### Fermi velocity and density of states near the Fermi level of crystals of two elements

For this exercise I calculated the Fermi velocity and density of states near the Fermi level of 10 crystals of two elements with PBEsol, running Quantum ESPRESSO, and collected the results in the table below. I did not calculate the mean atomic mass. It comes directly from the chemical formula.

```
crystal     structure  mean atomic mass (u)  mean Fermi velocity (×10⁵ m/s)  DOS within 0.2 eV of the Fermi level (states/eV per atom)
GaPd        CsCl type                  88.1                            8.90                                                      0.329
Li3Hg           Fm-3m                  55.4                            7.96                                                      0.411
VSi              Cmmm                  39.5                            4.40                                                      0.711
TaAl             C2/m                 104.0                            4.04                                                      0.549
MoP         rock salt                  63.5                            3.93                                                      1.184
Al2Mo    antifluorite                  50.0                            3.65                                                      1.157
Hf2Hg          I4/mmm                 185.9                            3.64                                                      0.792
HfMn        CsCl type                 116.7                            3.61                                                      1.179
CoGe             R-3m                  65.8                            3.45                                                      0.823
CoPd3          P4/mmm                  94.5                            1.99                                                      1.520
```

No crystal in the table has a Fermi velocity above that of GaPd (8.90 ×10⁵ m/s) or below that of CoPd3 (1.99 ×10⁵ m/s). Crystals with a higher density of states near the Fermi level mostly have a lower Fermi velocity. There are exceptions, such as MoP and CoGe: MoP has the higher density of states near the Fermi level (1.184 states/eV per atom against 0.823 states/eV per atom), yet its Fermi velocity is higher (3.93 ×10⁵ m/s against 3.45 ×10⁵ m/s).